## Summary of minimum direct gap, effective electron mass, effective hole mass and formation energy across crystals of space group P3m1

You'll find 15 crystals of space group P3m1 listed below together with their minimum direct gap, effective electron mass, effective hole mass and formation energy, each calculated with r2SCAN using VASP 6.6.1.

```json
[
  {"crystal": "Al5In3Sb8", "minimum direct gap (eV)": 0.67, "electron mass (mₑ)": 0.164, "hole mass (mₑ)": 0.184, "formation energy (eV/atom)": -0.2248},
  {"crystal": "Al5In3N8", "minimum direct gap (eV)": 0.76, "electron mass (mₑ)": 0.246, "hole mass (mₑ)": 0.714, "formation energy (eV/atom)": -0.9794},
  {"crystal": "AlGaTlP3", "minimum direct gap (eV)": 0.90, "electron mass (mₑ)": 0.103, "hole mass (mₑ)": 0.203, "formation energy (eV/atom)": -0.3198},
  {"crystal": "Al3GaIn4N8", "minimum direct gap (eV)": 0.91, "electron mass (mₑ)": 0.156, "hole mass (mₑ)": 0.436, "formation energy (eV/atom)": -0.6612},
  {"crystal": "Sc3GaIn4N8", "minimum direct gap (eV)": 1.16, "electron mass (mₑ)": 0.203, "hole mass (mₑ)": 0.517, "formation energy (eV/atom)": -0.8374},
  {"crystal": "MgCd7Se8", "minimum direct gap (eV)": 1.22, "electron mass (mₑ)": 0.114, "hole mass (mₑ)": 0.339, "formation energy (eV/atom)": -0.8411},
  {"crystal": "Zn5PbTe6", "minimum direct gap (eV)": 1.41, "electron mass (mₑ)": 0.676, "hole mass (mₑ)": 0.352, "formation energy (eV/atom)": -0.4952},
  {"crystal": "Zn3Cd3SeS5", "minimum direct gap (eV)": 1.68, "electron mass (mₑ)": 0.165, "hole mass (mₑ)": 0.374, "formation energy (eV/atom)": -0.8383},
  {"crystal": "ZnPb3Se2S2", "minimum direct gap (eV)": 1.87, "electron mass (mₑ)": 0.534, "hole mass (mₑ)": 0.634, "formation energy (eV/atom)": -0.5492},
  {"crystal": "YSc4BN6", "minimum direct gap (eV)": 1.91, "electron mass (mₑ)": 0.345, "hole mass (mₑ)": 2.809, "formation energy (eV/atom)": -1.4885},
  {"crystal": "MgZn2BeTe4", "minimum direct gap (eV)": 2.22, "electron mass (mₑ)": 0.168, "hole mass (mₑ)": 0.363, "formation energy (eV/atom)": -0.6150},
  {"crystal": "YAgS2", "minimum direct gap (eV)": 2.69, "electron mass (mₑ)": 0.931, "hole mass (mₑ)": 0.998, "formation energy (eV/atom)": -1.5743},
  {"crystal": "Si7SnC8", "minimum direct gap (eV)": 2.85, "electron mass (mₑ)": 0.390, "hole mass (mₑ)": 0.608, "formation energy (eV/atom)": -0.1421},
  {"crystal": "YAlO3", "minimum direct gap (eV)": 3.78, "electron mass (mₑ)": 0.414, "hole mass (mₑ)": 1.334, "formation energy (eV/atom)": -3.3185},
  {"crystal": "HfSi3O8", "minimum direct gap (eV)": 5.05, "electron mass (mₑ)": 0.688, "hole mass (mₑ)": 1.627, "formation energy (eV/atom)": -3.1168}
]
```

The table suggests that the formation energy tends to be lower in crystals whose effective hole mass is larger, at least as a rule. Take Si7SnC8 and MgCd7Se8, which do not fit: the effective hole mass of Si7SnC8 is larger (0.608 mₑ, against 0.339 mₑ for MgCd7Se8), whilst its formation energy is higher (-0.1421 eV/atom, against -0.8411 eV/atom). The formation energy is highest for Si7SnC8, at -0.1421 eV/atom, and lowest for YAlO3, at -3.3185 eV/atom. The mean formation energy is -2.1271 eV/atom for the 3 crystals that contain yttrium and -0.8017 eV/atom for all the others. Calculations of this kind can't tell us whether all of these crystals can actually be made, and some of them exist only on paper.